## Table of surface energy and mean nearest-neighbour distance for films that contain antimony

For 9 films that contain antimony, the surface energy and mean nearest-neighbour distance were calculated with PET-OMat-S, using UPET, and are collected in the following table.

```
crystal,crystal structure,film,surface energy (J/m²),mean nearest-neighbour distance (Å)
Al2In3SbAs4(010),Cm,6.4 Å,0.5,2.5718
Ga3Sb2P(010),Imm2,12.7 Å,0.4,2.4891
GaPt2Sb(100),Pmn2_1,7.6 Å,0.8,2.5372
Al3SbAs2(11-20),P3m1,6.2 Å,0.6,2.5022
K3Sb(0001),P6_3/mmc,16.0 Å,0.2,3.5828
PdSbSe(001),P2_13,6.3 Å,0.4,2.5909
Ge2BiSbTe5(010),Cm,9.1 Å,0.1,2.8462
HfNi2Sb(10-10),P6_3/mmc,11.0 Å,1.9,2.4962
GaInSb2(11-20),R3m,9.1 Å,0.4,2.7317
```

A tendency can be seen for the surface energy to be lower where the mean nearest-neighbour distance is larger. Against this tendency, GaPt2Sb(100) has a larger mean nearest-neighbour distance than Ga3Sb2P(010) (2.5372 Å against 2.4891 Å) and still a higher surface energy (0.8 J/m² against 0.4 J/m²). The mean nearest-neighbour distance ranges from 2.4891 Å for Ga3Sb2P(010) to 3.5828 Å for K3Sb(0001).